Density of states near the Fermi level, degree of spin polarisation near the Fermi level and maximum atomic spin moment of crystals of space group Pm

The density of states near the Fermi level, degree of spin polarisation near the Fermi level and maximum atomic spin moment given below for 8 crystals of space group Pm were obtained from LDA calculations performed with VASP 6.6.1. The structures employed here were taken from earlier relaxations performed with PBEsol.

| crystal | DOS within 0.2 eV of the Fermi level (states/eV per atom) | degree of spin polarisation (%) | max. spin moment of an atom (μB) |
|---|---|---|---|
| MnCrB7C | 0.3 | 6.7 | 0.39 |
| MnNiB2P2 | 0.5 | 3.6 | 1.40 |
| Mn3WAs2P2 | 0.7 | 7.7 | 1.75 |
| ZrIrMo2Si4 | 0.8 | 2.6 | 0.31 |
| Co2Cu3Ag | 0.9 | 58.6 | 1.47 |
| V3Mn3Sn2 | 1.0 | 5.7 | 1.33 |
| MnFe4Co3 | 1.2 | 3.1 | 2.42 |
| Ni5Pd3 | 2.0 | 77.5 | 0.72 |

The values of degree of spin polarisation near the Fermi level span the interval between 2.6 %, for ZrIrMo2Si4, and 77.5 %, for Ni5Pd3. For the crystals considered here, knowing the degree of spin polarisation near the Fermi level gives little indication of the density of states near the Fermi level. Taking the 5 entries that contain manganese separately, we obtain a mean degree of spin polarisation near the Fermi level of 5.4 %, against 46.2 % for the rest of the table.